Listed here are 13 point defects in crystals that contain germanium with their density of states near the Fermi level, distance to the site's neighbours and maximum atomic spin moment. I obtained every value from PBE calculations run in the unnamed code.

| crystal | crystal structure | defect | DOS within 0.4 eV of the Fermi level (states/eV per atom) | mean distance to neighbours (Å) | max. spin moment of an atom (μB) |
|---|---|---|---|---|---|
| Cu4SiGeO8 | I-4 | 12.5% N | 0.343 | 1.81 | 0.4 |
| GeFe2O4 | spinel | Ag-doped, cell of 28 atoms | 0.535 | 2.19 | 3.5 |
| SiGe6C | P3m1 | Mn-doped, cell of 32 atoms | 0.161 | 2.40 | 3.1 |
| Co3Ge2 | P-6m2 | Si-doped, cell of 30 atoms | 1.038 | 2.48 | 0.9 |
| Ni2SiGe | Pmc2_1 | 12.5% Co | 0.388 | 2.54 | 1.7 |
| Ge | R-3 | 6.25% Mn, +2.4% biaxial strain in the (0001) plane | 0.273 | 2.55 | 3.3 |
| CoNiGe2 | Pmc2_1 | 25% Fe, +2% biaxial strain in the (100) plane | 0.474 | 2.58 | 1.0 |
| La3ScGe3 | P-6m2 | Ti-doped, cell of 28 atoms | 0.721 | 2.59 | 0.6 |
| FeNi4Ir2Ge | Pmmm | 6.25% Cu, −0.5% biaxial strain in the (100) plane | 0.895 | 2.61 | 2.9 |
| CrWSi2Ge2 | Amm2 | Ni-doped, cell of 36 atoms | 0.413 | 2.61 | 0.2 |
| Ni2Pt2Si3Ge | P4mm | Co-doped, −2% biaxial strain in the (001) plane, cell of 32 atoms | 0.308 | 2.62 | 1.5 |
| Co3NiSiGe | Pm | 8.33% Pd | 0.822 | 2.64 | 0.8 |
| TiNbSiGe | Cm | Mn-doped, cell of 32 atoms | 0.517 | 2.82 | 2.8 |

At the top end of maximum atomic spin moment is Ag-doped GeFe2O4 with 3.5 μB. At the bottom end is Ni-doped CrWSi2Ge2 with 0.2 μB. In this set, knowing the maximum atomic spin moment of a crystal tells little about its density of states near the Fermi level.